Calculation setup: rSCAN, code VASP 6.6.1. The table gives effective hole mass and band gap for 7 crystals of space group R3. All calculations use structures relaxed previously with PBEsol. Note on the mass column: it is determined by the formula and involves no calculation.

```
crystal,hole mass (mₑ),mean atomic mass (u),band gap (eV)
Cr2AlSbSe6,1.0,73,0.78
AlFeBi2S6,1.0,69,0.36
ScFe2BiO6,1.5,46,1.62
ScGa3O6,1.9,35,4.02
MgCdSn2O6,2.2,47,2.34
Mg2SiGeO6,2.2,25,5.43
La5AlO9,4.9,58,4.38
```

Sorting by effective hole mass roughly sorts by band gap as well, with a larger effective hole mass usually meaning a larger band gap. Compare MgCdSn2O6 with ScGa3O6: effective hole mass 2.2 mₑ against 1.9 mₑ, so MgCdSn2O6 has the larger effective hole mass. Its band gap, 2.34 eV, is still smaller than the 4.02 eV of ScGa3O6.